The table gives effective hole mass, elastic constant C12 and elastic constant C11 for 6 crystals that contain silver, calculated with LDA in Quantum ESPRESSO.

| crystal | hole mass (mₑ) | C12 (GPa) | C11 (GPa) |
|---|---|---|---|
| Ag2Se (Pn-3m) | 0.63 | 53 | 50.7 |
| Ag2S (Pn-3m) | 0.48 | 63 | 62.1 |
| AgBr (rock salt) | 0.45 | 47 | 97.7 |
| AgCl (rock salt) | 0.58 | 55 | 99.3 |
| Ag3AuS2 (R32) | 0.75 | 84 | 101.8 |
| TaAgO3 (cubic perovskite) | 1.58 | 114 | 494.7 |

As a rule, though with exceptions, a crystal with a larger effective hole mass here also has a higher elastic constant C12. Ag2Se and Ag2S are an exception. The effective hole mass of Ag2Se, 0.63 mₑ, exceeds that of Ag2S, 0.48 mₑ, yet the elastic constant C12 of Ag2Se is lower: 53 GPa against 63 GPa. TaAgO3 has the largest effective hole mass in the table, at 1.58 mₑ, and AgBr the smallest, at 0.45 mₑ.